For 15 crystals of three elements we computed the maximum zone-centre phonon frequency without LO shift and volume per atom at the SevenNet-0 level in SevenNet 0.13.0. The results are given in the following table.

```json
[
  {"crystal": "In7Au4Sb", "structure": "R3m", "max. phonon at Γ, no LO shift (cm⁻¹)": 106.43, "volume per atom (Å³)": 25.236},
  {"crystal": "SrNiPt", "structure": "Imma", "max. phonon at Γ, no LO shift (cm⁻¹)": 193.76, "volume per atom (Å³)": 18.791},
  {"crystal": "Ca2TeO", "structure": "R-3m", "max. phonon at Γ, no LO shift (cm⁻¹)": 233.45, "volume per atom (Å³)": 22.876},
  {"crystal": "FeNi9Pt2", "structure": "Cmmm", "max. phonon at Γ, no LO shift (cm⁻¹)": 252.04, "volume per atom (Å³)": 11.718},
  {"crystal": "ThAlRh", "structure": "P-62m", "max. phonon at Γ, no LO shift (cm⁻¹)": 284.29, "volume per atom (Å³)": 20.779},
  {"crystal": "Mg4CuS5", "structure": "I4/mmm", "max. phonon at Γ, no LO shift (cm⁻¹)": 297.39, "volume per atom (Å³)": 17.223},
  {"crystal": "TiMnCo", "structure": "Imma", "max. phonon at Γ, no LO shift (cm⁻¹)": 355.98, "volume per atom (Å³)": 12.340},
  {"crystal": "ZrSi3Ge4", "structure": "P3m1", "max. phonon at Γ, no LO shift (cm⁻¹)": 373.05, "volume per atom (Å³)": 22.985},
  {"crystal": "Na5Pb2O6", "structure": "P-31m", "max. phonon at Γ, no LO shift (cm⁻¹)": 450.80, "volume per atom (Å³)": 15.969},
  {"crystal": "VWN2", "structure": "Imm2", "max. phonon at Γ, no LO shift (cm⁻¹)": 498.74, "volume per atom (Å³)": 9.585},
  {"crystal": "Mg5SnO6", "structure": "C2/m", "max. phonon at Γ, no LO shift (cm⁻¹)": 541.23, "volume per atom (Å³)": 10.865},
  {"crystal": "Nb2AlC", "structure": "P6_3/mmc", "max. phonon at Γ, no LO shift (cm⁻¹)": 615.16, "volume per atom (Å³)": 14.798},
  {"crystal": "TiRuO4", "structure": "P-42_1m", "max. phonon at Γ, no LO shift (cm⁻¹)": 703.94, "volume per atom (Å³)": 10.923},
  {"crystal": "NbAlO4", "structure": "Pbcn", "max. phonon at Γ, no LO shift (cm⁻¹)": 809.23, "volume per atom (Å³)": 10.388},
  {"crystal": "HfWO5", "structure": "Pm", "max. phonon at Γ, no LO shift (cm⁻¹)": 864.34, "volume per atom (Å³)": 14.331}
]
```

- Crystals with a larger volume per atom tend to have a lower maximum zone-centre phonon frequency without LO shift, though not in every case.
- One exception is HfWO5 compared with VWN2: HfWO5 has the larger volume per atom of the two (14.331 Å³ against 9.585 Å³), yet its maximum zone-centre phonon frequency without LO shift is higher (864.34 cm⁻¹ against 498.74 cm⁻¹).
- The volume per atom is largest for In7Au4Sb (25.236 Å³) and smallest for VWN2 (9.585 Å³).